The band gaps of 12 crystals that contain selenium have been calculated with PBEsol, using GPAW 26.7.0. The results are collected in the following table. The mean atomic mass in the table is not a result of the calculations but follows from the formula.

| crystal | mean atomic mass (u) | band gap (eV) |
|---|---|---|
| Li2Se (Pn-3m) | 30.95 | 2.427 |
| NaCuH2Se2 (C2) | 41.08 | 1.878 |
| Na2Si2Se5 (Cmcm) | 55.22 | 2.436 |
| Zn3SeS2 (P6_3mc) | 56.54 | 1.560 |
| MgSnSeC (R3m) | 58.50 | 0.000 |
| Ga4TeSeS2 (Pm) | 68.70 | 1.149 |
| Zn3TeSeS (Imm2) | 72.46 | 1.068 |
| Ge3PbSe8 (Cmmm) | 88.07 | 0.000 |
| ZrHfSe4 (P2_1/m) | 97.60 | 0.760 |
| Pb2TeSe5 (C2/c) | 117.11 | 0.170 |
| Pb3SeO2 (I4/mmm) | 122.09 | 0.000 |
| ZnHg3TeSe2S (Pm) | 123.09 | 0.000 |

Where the band gap is larger, the mean atomic mass is mostly lower. This tendency is not followed by ZrHfSe4 and MgSnSeC. Although ZrHfSe4 has the larger band gap (0.760 eV, compared with 0.000 eV for MgSnSeC), its mean atomic mass of 97.60 u is higher than the 58.50 u of MgSnSeC. A mean band gap of 0.057 eV is found for the 3 crystals that contain lead, compared with 1.253 eV for the rest.